## Computed volume per atom and formation energy in crystals that contain hafnium

Calculations with PBEsol in VASP give the volume per atom and formation energy of the 10 crystals that contain hafnium listed here.

```
crystal         structure  volume per atom (Å³)  formation energy (eV/atom)
SrHfO3               Pnma                 13.42                       -3.51
HfTaIr6             Fm-3m                 14.85                       -0.76
Hf2Te2H3F            Fmmm                 21.37                       -0.63
ZrHf5N6              C2/m                 11.40                       -1.98
ZrHfTiPdSi4            Pm                 15.70                       -0.70
Hf2WMoSi4            Pmm2                 15.78                       -0.35
CeHf                 R-3m                 23.42                        0.20
Zr2HfVN4             C2/m                 10.97                       -1.74
ZrHf5N6            P4/mmm                 11.40                       -1.98
HfCoSb       half-Heusler                 19.82                        0.24
```

Among these crystals, the volume per atom is largest for CeHf and smallest for Zr2HfVN4, at 23.42 Å³ and 10.97 Å³ respectively. As a rule, the crystals with the higher formation energy are also those whose volume per atom is larger.

Zr2HfVN4 and SrHfO3 go against this tendency. The formation energy of Zr2HfVN4 is higher (-1.74 eV/atom against -3.51 eV/atom), while its volume per atom is smaller: 10.97 Å³ against 13.42 Å³. The 3 crystals that contain nitrogen have a mean volume per atom of 11.26 Å³, compared with 17.77 Å³ for the others.